Calculations with r2SCAN in the unnamed code gave the maximum atomic spin moment and gap between filled and empty levels shown here. The set covers 14 point defects in crystals that contain oxygen. Relaxation of the structures preceded these runs and used PBE.

| crystal | crystal structure | defect | max. spin moment of an atom (μB) | gap between filled and empty levels (eV) |
|---|---|---|---|---|
| PbTiO3 | I4/m | In-doped, cell of 40 atoms | 0.11 | 0.952 |
| YTaO4 | P2_1 | Y interstitial, cell of 25 atoms | 0.20 | 0.554 |
| ZrTi3O8 | C222 | O vacancy (site 1 of 3), cell of 35 atoms | 0.22 | 0.000 |
| ScGaO3 | Cm | Cu interstitial, cell of 31 atoms | 0.24 | 0.298 |
| BaBe3O4 | P-62c | Be vacancy (4-fold site), cell of 63 atoms | 0.26 | 0.021 |
| Mg2TiO4 | spinel | Mg-on-Ti antisite, cell of 28 atoms | 0.39 | 0.263 |
| Mg2SiO4 | spinel | Ag-doped, cell of 56 atoms | 0.41 | 0.000 |
| TiO2 | P3_121 | P-doped, cell of 27 atoms | 0.41 | 1.116 |
| V2MoO8 | – | Ti-doped, sheet, cell of 33 atoms | 0.42 | 0.201 |
| TaNbO5 | P2_1/m | Ta vacancy, cell of 27 atoms | 0.62 | 0.000 |
| Ta2O5 | Cmmm | N-doped, cell of 28 atoms | 0.63 | 1.233 |
| HfO2 | P2_1/c | Hf vacancy, cell of 23 atoms | 0.81 | 0.000 |
| Si2GeO6 | C2 | Si vacancy, cell of 35 atoms | 0.86 | 0.748 |
| Ba2CoH6O6 | P2_1/c | H vacancy (site 1 of 3), cell of 29 atoms | 2.54 | 0.888 |

The gap between filled and empty levels and the maximum atomic spin moment show no clear relation in this table. Of all entries, the H vacancy in Ba2CoH6O6 shows the largest maximum atomic spin moment, 2.54 μB. At the other end is In-doped PbTiO3, with 0.11 μB.